Collected below are 13 crystals of space group R3m and their density and density of states near the Fermi level, each value the result of an HSE06 calculation in the unnamed code.

```
crystal	density (g/cm³)	DOS within 0.2 eV of the Fermi level (states/eV per atom)
Sr2AgPt	5.6	0.573
Sr2CdPt	5.4	0.518
Nb2GaC	7.8	0.332
In2CuAu2Sb	10.0	0.310
TiTaCN	10.3	0.277
ZrTaCN	10.8	0.250
HfTaCN	14.1	0.246
ZrTiCN	6.2	0.232
HfTiCN	9.6	0.231
ZrHfCN	10.0	0.198
HgO	10.3	0.045
CdSnAsP	5.1	0.032
AlGa4As4N	5.1	0.018
```

No clear pattern links density and density of states near the Fermi level among these crystals. Looking at density of states near the Fermi level alone, Sr2AgPt leads with 0.573 states/eV per atom, and AlGa4As4N trails with 0.018 states/eV per atom. The density of states near the Fermi level declines steadily along TiTaCN 0.277 states/eV per atom, ZrTaCN 0.250 states/eV per atom, HfTaCN 0.246 states/eV per atom, where one element is swapped for the next one down its group.